For 14 crystals of space group Pnma, the minimum direct gap and volume per atom were calculated with r2SCAN. The program used was GPAW. The table below shows the results.

```
crystal  minimum direct gap (eV)  volume per atom (Å³)
CsI3                         2.2                 50.14
CsPbI3                       2.9                 46.64
CsPbBr3                      3.4                 38.44
TlPbBr3                      3.1                 33.73
NaCdSb                       0.4                 26.80
SnS                          1.4                 25.42
BaH2                         3.8                 18.53
MgCuP                        1.1                 14.77
Li2S                         4.7                 14.54
ZnAgF3                       2.1                 12.43
CaH2                         4.2                 11.80
NaZnF3                       4.6                 11.60
MgH2                         4.1                  8.14
FeB2                         0.8                  7.13
```

For these crystals, the minimum direct gap and the volume per atom are not related in any obvious way. Of all crystals in the table, CsI3 has the largest volume per atom and FeB2 the smallest. Split the table in two groups. The 3 crystals that contain caesium have a mean volume per atom of 45.07 Å³, and all others have a mean of 16.81 Å³.